**Calculated maximum shift of a host atom, defect formation energy and outward shift of the neighbours for oxygen vacancies**

This table gives calculated maximum shift of a host atom, defect formation energy and outward shift of the neighbours for 12 oxygen vacancies. All values come from MACE-MPA-0+D3(BJ) calculations that we run in MACE.

<table>
<tr><th>crystal</th><th>crystal structure</th><th>defect</th><th>max. shift of a host atom (Å)</th><th>defect formation energy (eV)</th><th>mean outward shift of neighbours (Å)</th></tr>
<tr><td>Sb2Te2O</td><td>C2/m</td><td>O vacancy, cell of 29 atoms</td><td>0.58</td><td>3.016</td><td>0.242</td></tr>
<tr><td>SnO2</td><td>I4/m</td><td>O vacancy (site 2 of 2), cell of 35 atoms</td><td>0.11</td><td>4.056</td><td>0.049</td></tr>
<tr><td>SiGeSn2O8</td><td>Cmmm</td><td>O vacancy (next to 1 Si and 2 Sn), cell of 23 atoms</td><td>0.20</td><td>4.178</td><td>-0.070</td></tr>
<tr><td>HfGeO4</td><td>Cmmm</td><td>O vacancy (next to 1 Ge and 2 Hf), cell of 23 atoms</td><td>0.52</td><td>5.506</td><td>-0.077</td></tr>
<tr><td>NaLiTaNbO6</td><td>R3</td><td>O vacancy (3-fold site), cell of 39 atoms</td><td>0.37</td><td>5.601</td><td>0.143</td></tr>
<tr><td>LaYO3</td><td>P3m1</td><td>O vacancy (3-fold site), cell of 29 atoms</td><td>0.31</td><td>5.944</td><td>0.094</td></tr>
<tr><td>Si2GeO6</td><td>C2</td><td>O vacancy (site 2 of 3), cell of 35 atoms</td><td>0.58</td><td>5.994</td><td>-0.272</td></tr>
<tr><td>Mg3ZnO4</td><td>P4/mmm</td><td>O vacancy (site 3 of 3), +1.6% biaxial strain in the (001) plane, cell of 31 atoms</td><td>0.31</td><td>6.153</td><td>-0.042</td></tr>
<tr><td>ScAlO3</td><td>R3c</td><td>O vacancy, cell of 39 atoms</td><td>0.20</td><td>6.590</td><td>0.134</td></tr>
<tr><td>LaTaO4</td><td>P2_1/c</td><td>O vacancy (site 3 of 4), cell of 23 atoms</td><td>0.16</td><td>6.818</td><td>0.015</td></tr>
<tr><td>Al5HO8</td><td>P6_3mc</td><td>O vacancy (site 2 of 4), cell of 27 atoms</td><td>0.23</td><td>8.024</td><td>-0.044</td></tr>
<tr><td>Al2O3</td><td>C2/m</td><td>O vacancy (site 3 of 3), cell of 29 atoms</td><td>0.29</td><td>8.100</td><td>-0.031</td></tr>
</table>

The outward shift of the neighbours ranges from -0.272 Å for the O vacancy in Si2GeO6 up to 0.242 Å for the O vacancy in Sb2Te2O. Sorting the crystals by outward shift of the neighbours does not bring the defect formation energy into any clear order. If we split the table, the 3 crystals that contain germanium reach a mean outward shift of the neighbours of -0.140 Å, and the rest reach 0.062 Å.

These energies describe neutral defects, with atoms exchanged with the pure elements.